Mean nearest-neighbour distance and maximum atomic spin moment for a set of films that contain palladium

For 6 films that contain palladium, the mean nearest-neighbour distance and maximum atomic spin moment were calculated with LDA using SIESTA, and the results are collected in the following table.

| crystal | crystal structure | film | mean nearest-neighbour distance (Å) | max. spin moment of an atom (μB) |
|---|---|---|---|---|
| FeNiPd(010) | Imm2 | 7.0 Å | 2.437 | 3.11 |
| Fe2PdPt(110) | Pmmm | 6.5 Å | 2.567 | 2.96 |
| CoNiPd2(110) | Pmmm | 8.5 Å | 2.463 | 1.90 |
| Co3Pd2(0001) | – | 10 Å, Pd at the surface | 2.421 | 1.71 |
| Ni3PdPt(100) | – | 8 Å, Pd at the surface | 2.442 | 0.80 |
| NiPd(10-10) | – | 9 Å, Ni at the surface | 2.449 | 0.77 |

Among these crystals, the largest mean nearest-neighbour distance belongs to Fe2PdPt(110) (2.567 Å) and the smallest mean nearest-neighbour distance to Co3Pd2(0001) (2.421 Å). Here, mean nearest-neighbour distance and maximum atomic spin moment vary without any clear connection between them. Close in mean nearest-neighbour distance (2.437 Å and 2.442 Å), the crystals FeNiPd(010) and Ni3PdPt(100) are far apart in maximum atomic spin moment, at 3.11 μB and 0.80 μB.